# Calculated maximum shift of a host atom, outward shift of the neighbours and density of states near the Fermi level of titanium vacancies

For 10 titanium vacancies, the maximum shift of a host atom, outward shift of the neighbours and density of states near the Fermi level were calculated with r2SCAN. The program used was VASP 6.6.1. The table below shows the results.

```
crystal,crystal structure,defect,max. shift of a host atom (Å),mean outward shift of neighbours (Å),DOS within 0.4 eV of the Fermi level (states/eV per atom)
Ti3NbAl2C2,P3m1,"Ti vacancy (site 2 of 3), cell of 31 atoms",0.09,0.09,0.54
TiPt,Pmma,"Ti vacancy, cell of 31 atoms",0.31,-0.06,0.89
TiH2,fluorite,"Ti vacancy, cell of 47 atoms",0.03,0.00,0.41
TiTaSi4,F222,"Ti vacancy, cell of 35 atoms",0.15,-0.03,0.29
TiIrSi2,P2_1/m,"Ti vacancy, cell of 31 atoms",0.48,-0.10,0.47
Ti3NbC2,Imm2,"Ti vacancy (site 3 of 3), cell of 23 atoms",0.08,0.06,0.57
Ti2N,P4_2/mnm,"Ti vacancy, cell of 23 atoms",0.11,0.03,0.56
Ti4C3N,Pm-3m,"Ti vacancy (next to 6 C), cell of 31 atoms",0.05,0.05,0.25
Ti5CN4,C2/m,"Ti vacancy (next to 6 N), cell of 29 atoms",0.13,0.09,0.30
HfTi7Si8,Fmmm,"Ti vacancy (site 2 of 4), cell of 31 atoms",0.20,-0.06,0.56
```

Averaged over the 4 crystals that contain carbon, the outward shift of the neighbours is 0.07 Å. Averaged over the rest, it is −0.04 Å. In general, the outward shift of the neighbours is smaller where the maximum shift of a host atom is larger, although there are exceptions. The tendency does not hold for the Ti vacancy in Ti5CN4 and the Ti vacancy in TiH2. For the Ti vacancy in Ti5CN4, the maximum shift of a host atom is 0.13 Å and the outward shift of the neighbours is 0.09 Å. For the Ti vacancy in TiH2, they are 0.03 Å and 0.00 Å. So the Ti vacancy in Ti5CN4 has the larger maximum shift of a host atom but the larger outward shift of the neighbours.